For 6 crystals that contain indium, the band gap, density and volume per atom were calculated with PBEsol+D3 in SIESTA and collected in the table below. Unlike the other columns, the mean atomic mass came directly from the formula of each crystal.

| crystal | structure | mean atomic mass (u) | band gap (eV) | density (g/cm³) | volume per atom (Å³) |
|---|---|---|---|---|---|
| AlInAsP | R3m | 61.92 | 1.37 | 4.3 | 23.983 |
| Al2InAs3 | P3m1 | 65.59 | 0.95 | 4.4 | 24.568 |
| AlInAs2 | P-4m2 | 72.91 | 0.80 | 4.8 | 25.342 |
| MgGaInSe4 | R3m | 74.96 | 0.15 | 4.9 | 25.210 |
| AlIn4SbAs4 | I-4 | 90.77 | 0.15 | 5.4 | 28.046 |
| Ga3In2Sb5 | I-4m2 | 104.76 | 0.00 | 5.6 | 30.899 |

Of all entries, Ga3In2Sb5 had the highest density, at 5.6 g/cm³, and AlInAsP the lowest, at 4.3 g/cm³. Without exception, each crystal held the same place in the order of mean atomic mass as in the order of density.